The table lists the defect formation energy, outward shift of the neighbours and maximum shift of a host atom of 8 indium vacancies in crystals that contain arsenic, calculated with PBEsol in Quantum ESPRESSO.

| crystal | crystal structure | defect | defect formation energy (eV) | mean outward shift of neighbours (Å) | max. shift of a host atom (Å) |
|---|---|---|---|---|---|
| In6As5P | P3m1 | In vacancy (site 1 of 6), cell of 35 atoms | 3.874 | -0.2 | 0.6 |
| In4As3P | R3m | In vacancy (site 3 of 4), cell of 31 atoms | 3.746 | -0.2 | 0.5 |
| Ga2In2AsP3 | R3m | In vacancy (next to 4 P), cell of 31 atoms | 3.518 | -0.3 | 0.3 |
| GaIn6As7 | Cm | In vacancy (site 1 of 6), cell of 27 atoms | 3.154 | -0.4 | 0.5 |
| AlInAs2 | Cm | In vacancy (site 2 of 3), cell of 23 atoms | 3.114 | -0.4 | 0.5 |
| InAs | wurtzite | In vacancy, cell of 35 atoms | 2.842 | -0.3 | 0.4 |
| In5Sb2As3 | R3m | In vacancy (site 1 of 5), cell of 29 atoms | 2.025 | -0.7 | 2.3 |
| In4AsN3 | P-43m | In vacancy, cell of 31 atoms | 1.543 | -0.8 | 2.2 |

In most of the table, where the defect formation energy is higher, the outward shift of the neighbours is larger as well. The tendency does not hold for the In vacancy in GaIn6As7 and the In vacancy in InAs. The defect formation energy of the In vacancy in GaIn6As7, 3.154 eV, is higher than that of the In vacancy in InAs, 2.842 eV, but its outward shift of the neighbours, -0.4 Å, is smaller than the -0.3 Å of the In vacancy in InAs. Among the 3 crystals that contain phosphorus, the outward shift of the neighbours averages -0.2 Å, and among the others it averages -0.5 Å.

All defects considered are neutral. Their energies are given for atoms exchanged with the pure elements.